# Maximum zone-centre phonon frequency without LO shift and longitudinal speed of sound across crystals of space group Pm

We calculate the maximum zone-centre phonon frequency without LO shift and longitudinal speed of sound of 12 crystals of space group Pm with PET-OMAD-S in UPET 0.3.1 and collect the values in the table below.

```
crystal      max. phonon at Γ, no LO shift (cm⁻¹)  longitudinal speed of sound (km/s)
Al2Ga2SbAs3                                   354                                4.82
Al3InP4                                       436                                6.44
Ti5Pt3Si8                                     459                                5.18
Mg2Zn2Te3S                                    313                                3.88
Al3SbAs3P                                     392                                4.64
Zn2Pb6Se5S3                                   317                                3.07
Mg6Te3Se2S                                    322                                4.10
Si5PbN8                                       989                                7.78
Ti3VSi3Ge                                     405                                6.22
Al2Ga2SbN3                                    772                                4.97
Si7SnC8                                       900                               10.20
InCuAgSn                                      197                                3.13
```

InCuAgSn shows the lowest maximum zone-centre phonon frequency without LO shift, 197 cm⁻¹, and Si5PbN8 the highest, 989 cm⁻¹. In most pairs of crystals, the one with the higher longitudinal speed of sound also has the higher maximum zone-centre phonon frequency without LO shift. Al3InP4 and Al2Ga2SbN3 go against this tendency: Al3InP4 has the higher longitudinal speed of sound (6.44 km/s against 4.97 km/s), yet its maximum zone-centre phonon frequency without LO shift is lower (436 cm⁻¹ against 772 cm⁻¹). The 4 crystals that contain silicon have a mean maximum zone-centre phonon frequency without LO shift of 688 cm⁻¹, the others one of 388 cm⁻¹.